Calculated band gap, formation energy and mean nearest-neighbour distance of crystals of space group R-3 that contain germanium

My calculations with PBEsol in VASP gave the band gap, formation energy and mean nearest-neighbour distance of the 14 crystals of space group R-3 that contain germanium shown in the table. I added the mean atomic mass for comparison. It is taken from the formula and is not an output of the calculations.

| crystal | band gap (eV) | formation energy (eV/atom) | mean atomic mass (u) | mean nearest-neighbour distance (Å) |
|---|---|---|---|---|
| Li2MoGeO6 | 2.38 | −2.0132 | 27.8 | 1.9072 |
| Zr3Hf3AlGe | 0.00 | −0.2838 | 113.6 | 2.7777 |
| Li2MoGeSe6 | 0.00 | −0.3882 | 65.6 | 2.5189 |
| CuGeO3 | 0.00 | −1.2126 | 36.8 | 1.9051 |
| La2PtGeO6 | 0.00 | −2.2250 | 64.2 | 2.0436 |
| MnGeO3 | 1.06 | −1.6337 | 35.1 | 1.9194 |
| Hg2GePbO6 | 0.00 | −0.8893 | 77.7 | 2.0079 |
| Cd2SiGeO6 | 1.83 | −1.7319 | 42.2 | 1.9062 |
| CaGeO3 | 3.88 | −2.3823 | 32.1 | 1.9682 |
| La2MgGeO6 | 4.44 | −2.9841 | 47.1 | 2.0147 |
| CdGeO3 | 1.56 | −1.5481 | 46.6 | 1.9573 |
| Li2MoGeS6 | 0.00 | −0.4994 | 37.5 | 2.3785 |
| Ge3SnO8 | 1.18 | −1.6264 | 38.7 | 1.9104 |
| Ba2Zr2Ge3O12 | 3.31 | −2.5344 | 45.6 | 1.9720 |

Crystals with a higher formation energy mostly have a smaller band gap, though this is a tendency and not a strict rule. I noticed at least one case that does not fit. With −1.5481 eV/atom, the formation energy of CdGeO3 is higher than the −2.2250 eV/atom of La2PtGeO6, but the band gap of CdGeO3 is larger, at 1.56 eV against 0.00 eV. For the 11 crystals that contain oxygen, I got a mean band gap of 1.79 eV, compared with 0.00 eV for all other crystals in the table.